Crystals of three elements and their minimum direct gaps

Below are 13 crystals of three elements with their minimum direct gaps. The values come from calculations with LDA, run in SIESTA. All structures had been relaxed with r2SCAN first. That is a different method from the one used here. The mean atomic mass comes from the formula, not from the calculations.

```json
[
  {"crystal": "ZrHfO4", "structure": "P-4m2", "mean atomic mass (u)": 55.6, "minimum direct gap (eV)": 4.24},
  {"crystal": "Zr4HfO10", "structure": "R-3m", "mean atomic mass (u)": 46.9, "minimum direct gap (eV)": 3.59},
  {"crystal": "ZnGeO3", "structure": "R-3", "mean atomic mass (u)": 37.2, "minimum direct gap (eV)": 2.64},
  {"crystal": "Rb4SiO4", "structure": "P-1", "mean atomic mass (u)": 48.2, "minimum direct gap (eV)": 2.47},
  {"crystal": "WSnO5", "structure": "C2", "mean atomic mass (u)": 54.6, "minimum direct gap (eV)": 2.31},
  {"crystal": "Ca2PbO4", "structure": "Pbam", "mean atomic mass (u)": 50.2, "minimum direct gap (eV)": 1.72},
  {"crystal": "Sr2PbO4", "structure": "Pbam", "mean atomic mass (u)": 63.8, "minimum direct gap (eV)": 1.54},
  {"crystal": "Ba2PbO4", "structure": "Pbam", "mean atomic mass (u)": 78.0, "minimum direct gap (eV)": 1.48},
  {"crystal": "SrBi2O6", "structure": "P-31m", "mean atomic mass (u)": 66.8, "minimum direct gap (eV)": 1.45},
  {"crystal": "B2SbAs", "structure": "Pmm2", "mean atomic mass (u)": 54.6, "minimum direct gap (eV)": 0.83},
  {"crystal": "ZnCd2Se3", "structure": "I-4m2", "mean atomic mass (u)": 87.9, "minimum direct gap (eV)": 0.52},
  {"crystal": "TlBiSe2", "structure": "I4/mcm", "mean atomic mass (u)": 142.8, "minimum direct gap (eV)": 0.52},
  {"crystal": "NbCu3Se4", "structure": "I-42m", "mean atomic mass (u)": 74.9, "minimum direct gap (eV)": 0.40}
]
```

The largest value of the minimum direct gap is 4.24 eV, for ZrHfO4. The smallest is 0.40 eV, for NbCu3Se4. The mean atomic mass and the minimum direct gap tend to move in opposite directions. A higher mean atomic mass mostly goes with a smaller minimum direct gap. Compare ZrHfO4 and Rb4SiO4. ZrHfO4 has a higher mean atomic mass, 55.6 u against 48.2 u. Yet its minimum direct gap is larger, 4.24 eV against 2.47 eV. The mean minimum direct gap is 2.38 eV for the crystals that contain oxygen. There are 9 of them. The mean for all other crystals is 0.57 eV.